Calculated density and lattice parameter a of crystals of space group P-62m that contain phosphorus

We calculated the density and lattice parameter a of 13 crystals of space group P-62m that contain phosphorus with PET-OMat-S, using UPET, and list them in the following table.

```
crystal  density (g/cm³)   a (Å)
CaLiP                2.2  6.9884
SrLiP                3.1  7.3467
BaLiP                3.7  7.7240
CaAgP                4.9  7.0804
Mn2P                 6.7  6.0295
FeCuP                7.0  5.9755
MnCoP                7.1  5.8479
FeNiP                7.3  5.7928
Co2P                 7.7  5.7163
Mo6As5P              8.5  5.7668
NiPdP                8.6  6.0385
TiOsP               10.6  6.2605
Ta6AsP5             11.3  5.7484
```

Of all entries, BaLiP has the largest lattice parameter a, at 7.7240 Å, and Co2P the smallest lattice parameter a, at 5.7163 Å. In most cases, the larger the lattice parameter a, the lower the density. Compared with MnCoP, TiOsP has a larger lattice parameter a (6.2605 Å versus 5.8479 Å) and yet a higher density (10.6 g/cm³ versus 7.1 g/cm³). The 3 crystals that contain lithium have a mean lattice parameter a of 7.3530 Å, the others one of 6.0257 Å.